## Crystals that contain calcium: densities

Here we collect the densities of 17 crystals that contain calcium. The values come from calculations with LAK, run in VASP 6.6.1. Unlike the other columns, the mean atomic mass is not computed. It is fixed by the formula. The calculations say nothing about whether these crystals can be made. Some of them exist only on paper.

```
crystal              structure  density (g/cm³)  mean atomic mass (u)
Ba3Ca3InBiO2             P-4m2             5.02                  88.8
Ca4Bi2O                 I4/mmm             5.15                  84.9
CaCd2As2                 P-3m1             5.42                  82.9
Ca2TeSe                 P4/mmm             3.94                  71.7
Ca2LaSiP                  P4mm             2.76                  55.6
Ca2BiSbO6                 C2/m             5.93                  50.7
Ca2ZrHfO6                Fm-3m             5.31                  44.6
BaCaTi2O6                 Cmcm             4.94                  36.9
RbCaF3        cubic perovskite             3.43                  36.5
Ca3SiN                   Pm-3m             2.43                  32.5
Ca2NCl                    R-3m             2.80                  32.4
CaSi2                CdI2 type             2.46                  32.1
CaSi2                     R-3m             2.43                  32.1
Ca2N                      R-3m             2.14                  31.4
Ca2HN                    P-3m1             2.39                  23.8
CaLi2                   I4/mmm             1.04                  18.0
CaH12Br2O6                P321             2.31                  14.7
```

In this table, the density of Ca2BiSbO6 is the highest, at 5.93 g/cm³. That of CaLi2 is the lowest, at 1.04 g/cm³. The mean atomic mass tends to follow the density. When the density is higher, the mean atomic mass is mostly higher.

Ca2BiSbO6 and Ba3Ca3InBiO2 go against this trend. Ca2BiSbO6 has the higher density of the two, 5.93 g/cm³ against 5.02 g/cm³. Yet its mean atomic mass is lower: 50.7 u against 88.8 u. Ba3Ca3InBiO2 has heavier atoms, yet it is less dense than Ca2BiSbO6. Its atoms take up more room, at 29.4 Å³ against 14.2 Å³. That accounts for the difference. We can split the table in two. The 3 crystals that contain bismuth average 5.37 g/cm³ in density. The others average 3.13 g/cm³.